Computed mean nearest-neighbour distance, elastic constant C33 and elastic constant C11 for a set of crystals that contain oxygen

Here you find 11 crystals that contain oxygen with their mean nearest-neighbour distance, elastic constant C33 and elastic constant C11, each calculated with PET-OMat-S+D3(BJ) in UPET.

| crystal | structure | mean nearest-neighbour distance (Å) | C33 (GPa) | C11 (GPa) |
|---|---|---|---|---|
| Al6MoO12 | R-3 | 1.8713 | 341 | 377.0 |
| Al6TeO12 | R-3 | 1.8791 | 329 | 373.7 |
| NiO2 | R-3m | 1.8671 | 24 | 297.5 |
| LaFe2BiO6 | R3 | 2.0755 | 189 | 257.9 |
| Y2O3 | P-3m1 | 2.2673 | 167 | 252.8 |
| Gd2O3 | P-3m1 | 2.3107 | 160 | 233.4 |
| ZrMo2O8 | P-3m1 | 1.7846 | 16 | 88.9 |
| Ba4As2O | I4/mmm | 2.9028 | 74 | 88.3 |
| Bi2Te2O | P4/nmm | 2.7287 | 59 | 83.4 |
| Ba4Sb2O | I4/mmm | 3.0135 | 62 | 74.8 |
| Ba4Bi2O | I4/mmm | 3.0436 | 57 | 67.5 |

Of all entries, Al6MoO12 shows the highest elastic constant C11 (377.0 GPa) and Ba4Bi2O the lowest (67.5 GPa). The elastic constant C11 and the mean nearest-neighbour distance mostly move in opposite directions: where the elastic constant C11 is higher, the mean nearest-neighbour distance is usually smaller. Compare Al6TeO12 and ZrMo2O8: the elastic constant C11 is 373.7 GPa for Al6TeO12 and 88.9 GPa for ZrMo2O8, while the mean nearest-neighbour distance is 1.8791 Å and 1.7846 Å. So Al6TeO12 has the higher elastic constant C11 but a larger mean nearest-neighbour distance. A similar elastic constant C11 does not guarantee a similar mean nearest-neighbour distance: ZrMo2O8 and Ba4As2O have 88.9 GPa and 88.3 GPa, but 1.7846 Å and 2.9028 Å.